Calculations with PET-OMat-S in UPET gave the substitution energy and change in volume per atom of 14 iron-doped crystals. The table below shows the results.

| crystal | crystal structure | defect | substitution energy (eV) | change in volume (%) |
|---|---|---|---|---|
| Cr2WP3 | P-6m2 | Fe-doped, cell of 24 atoms | 0.51 | -0.09 |
| TiCrN2 | P4/mmm | Fe-doped, cell of 32 atoms | 0.91 | 0.11 |
| AlCo | P4/mmm | Fe-doped, −0.5% biaxial strain in the (001) plane, cell of 32 atoms | 1.22 | -0.02 |
| PtIrMo6 | Pm-3 | Fe-doped, cell of 32 atoms | 0.90 | -0.63 |
| NiPdSi2 | Pmn2_1 | Fe-doped, cell of 32 atoms | -0.05 | -1.61 |
| Cu3Sn | P6_3/mmc | Fe-doped, cell of 24 atoms | 1.02 | -2.93 |
| Al3Ni2 | P-3m1 | Fe-doped, cell of 45 atoms | 1.06 | 0.13 |
| Pd | fcc | Fe-doped, cell of 27 atoms | -0.67 | -0.80 |
| TiCoNiSi6 | P3m1 | Fe-doped, cell of 36 atoms | 0.36 | 0.13 |
| TiAlCo2 | Heusler | Fe-doped, cell of 32 atoms | 0.19 | -0.20 |
| AlNi | P4/mmm | Fe-doped, −1% biaxial strain in the (001) plane, cell of 32 atoms | 0.67 | -0.02 |
| AlPt | P2_13 | Fe-doped, cell of 32 atoms | 1.78 | -0.96 |
| RuMo | WC type | Fe-doped, cell of 36 atoms | 0.43 | -0.55 |
| AlN | rock salt | Fe-doped, cell of 32 atoms | 3.46 | 0.00 |

In this table, the change in volume per atom and the substitution energy show no clear relation. The defects are neutral. Their energies are for atoms exchanged with the pure elements.